**Results for crystals of space group P3m1: Fermi velocities**

The following table holds Fermi velocities of 12 crystals of space group P3m1, as computed with LAK in VASP 6.6.1. The structures come from an earlier relaxation with r2SCAN, a different method from the one used here. We take the mean atomic mass from the formula, not from the calculations.

```
crystal	mean Fermi velocity (×10⁵ m/s)	mean atomic mass (u)
CuAgSnBi	9.1	124.8
IrPbAsP	6.9	126.3
GeSnPbC	6.2	102.6
PdPtSbI	4.6	137.5
NbGeSnC	4.0	74.1
CoPtMo2	4.0	111.5
NbMoCN	3.8	53.7
HfGeSnC	3.6	95.5
TiGeSnC	2.8	62.8
TaAlCN	2.8	58.5
AlAuO2	1.5	64.0
AlCuO2	1.1	30.6
```

The table shows the Fermi velocity mostly following the mean atomic mass: higher mean atomic mass, higher Fermi velocity. Compare AlAuO2 with NbMoCN: the mean atomic mass of AlAuO2 is higher (64.0 u against 53.7 u), and still its Fermi velocity is lower, at 1.5 ×10⁵ m/s against 3.8 ×10⁵ m/s. One more counterexample comes from PdPtSbI and CuAgSnBi. For mean atomic mass, we get 137.5 u for PdPtSbI and 124.8 u for CuAgSnBi. For Fermi velocity, we get 4.6 ×10⁵ m/s for PdPtSbI and 9.1 ×10⁵ m/s for CuAgSnBi. So PdPtSbI has the higher mean atomic mass but the lower Fermi velocity. For the Fermi velocity, CuAgSnBi leads the table with 9.1 ×10⁵ m/s, and AlCuO2 comes last with 1.1 ×10⁵ m/s.